### On the work function and density of states near the Fermi level of films that contain zirconium

The following table gives the calculated work function and density of states near the Fermi level of 12 films that contain zirconium. The calculations were carried out with PBEsol in GPAW 26.7.0.

```json
[
  {"crystal": "Zr2Ti2NbN5(010)", "crystal structure": "Immm", "film": "8.8 Å", "work function (eV)": 2.64, "DOS within 0.2 eV of the Fermi level (states/eV per atom)": 0.398},
  {"crystal": "LuZrHf2(11-20)", "crystal structure": "P-6m2", "film": "9.7 Å", "work function (eV)": 3.14, "DOS within 0.2 eV of the Fermi level (states/eV per atom)": 1.101},
  {"crystal": "Zr3Hf3SiC2N3(010)", "crystal structure": "Cm", "film": "5.0 Å", "work function (eV)": 3.28, "DOS within 0.2 eV of the Fermi level (states/eV per atom)": 0.395},
  {"crystal": "Zr2Au(101)", "crystal structure": "I4/mmm", "film": "9.4 Å", "work function (eV)": 3.31, "DOS within 0.2 eV of the Fermi level (states/eV per atom)": 0.855},
  {"crystal": "ZrTe(010)", "crystal structure": "Pnma", "film": "5.6 Å", "work function (eV)": 3.80, "DOS within 0.2 eV of the Fermi level (states/eV per atom)": 0.944},
  {"crystal": "ZrMoN2(11-20)", "crystal structure": "P-6m2", "film": "8.8 Å", "work function (eV)": 3.84, "DOS within 0.2 eV of the Fermi level (states/eV per atom)": 0.496},
  {"crystal": "ZrCd2(110)", "crystal structure": "I4/mmm", "film": "11.0 Å", "work function (eV)": 4.01, "DOS within 0.2 eV of the Fermi level (states/eV per atom)": 0.791},
  {"crystal": "ZrTi2N3(10-10)", "crystal structure": "P-3m1", "film": "8.0 Å", "work function (eV)": 4.04, "DOS within 0.2 eV of the Fermi level (states/eV per atom)": 0.541},
  {"crystal": "Zr2ZnAl2Ni(010)", "crystal structure": "C2/m", "film": "7.6 Å", "work function (eV)": 4.08, "DOS within 0.2 eV of the Fermi level (states/eV per atom)": 0.907},
  {"crystal": "ZrNiSi2(100)", "crystal structure": "Pmn2_1", "film": "7.7 Å", "work function (eV)": 4.09, "DOS within 0.2 eV of the Fermi level (states/eV per atom)": 0.338},
  {"crystal": "ZrMoP2(11-20)", "crystal structure": "P-6m2", "film": "4.9 Å", "work function (eV)": 4.09, "DOS within 0.2 eV of the Fermi level (states/eV per atom)": 0.522},
  {"crystal": "ZrPtGe2(100)", "crystal structure": "Pmn2_1", "film": "8.2 Å", "work function (eV)": 4.19, "DOS within 0.2 eV of the Fermi level (states/eV per atom)": 0.523}
]
```

The values of the density of states near the Fermi level are scattered without apparent order when they are set against the work function. At one end of the range lies ZrPtGe2(100), with a work function of 4.19 eV, and at the other end lies Zr2Ti2NbN5(010), with a work function of 2.64 eV.